Listed here are 14 crystals of space group R3m that contain sulfur with their shear modulus, elastic constant C44, minimum optical phonon frequency and elastic constant C11. The values were calculated with PET-OMat-S, using UPET.

| crystal | shear modulus (GPa) | C44 (GPa) | min. optical phonon at Γ (cm⁻¹) | C11 (GPa) |
|---|---|---|---|---|
| Cd4Te2SeS | 14.47 | 12.4 | 24.74 | 63.1 |
| Be3HgSe2S2 | 35.20 | 31.1 | 27.11 | 104.7 |
| ZnAlAsS | 35.94 | 32.4 | 69.43 | 117.6 |
| Be3CdSe2S2 | 37.03 | 31.0 | 42.02 | 109.4 |
| NaCrSeS | 31.12 | 25.0 | 122.64 | 113.7 |
| MgBe3SeS3 | 39.29 | 26.5 | 58.78 | 133.5 |
| LiCrSeS | 31.73 | 19.9 | 160.01 | 127.8 |
| Cd5Hg3SeS7 | 16.95 | 14.8 | 16.61 | 78.2 |
| Cu5Se2S3 | 12.43 | 11.8 | 29.34 | 92.4 |
| Zn2Hg6Te6SeS | 14.05 | 10.8 | 12.38 | 61.0 |
| ZnCuTeS | 11.95 | 16.7 | 50.59 | 72.7 |
| KCrSeS | 30.45 | 28.1 | 101.80 | 99.4 |
| Co3Sn2SeS | 55.96 | 58.2 | 96.25 | 167.6 |
| Zn5Te4S | 21.40 | 19.0 | 28.49 | 76.9 |

As a rule, though not without exceptions, the crystals whose elastic constant C11 is higher also have the higher shear modulus. Compared with Be3CdSe2S2, LiCrSeS has the higher elastic constant C11 (127.8 GPa against 109.4 GPa) and yet the lower shear modulus (31.73 GPa against 37.03 GPa).

The 4 crystals that contain tellurium have a mean elastic constant C11 of 68.4 GPa, against 114.4 GPa for the others. The elastic constant C11 is highest for Co3Sn2SeS and lowest for Zn2Hg6Te6SeS, the two values being 167.6 GPa and 61.0 GPa. In the series LiCrSeS 127.8 GPa, NaCrSeS 113.7 GPa, KCrSeS 99.4 GPa, only one element changes, moving down a group, and the elastic constant C11 falls at each step.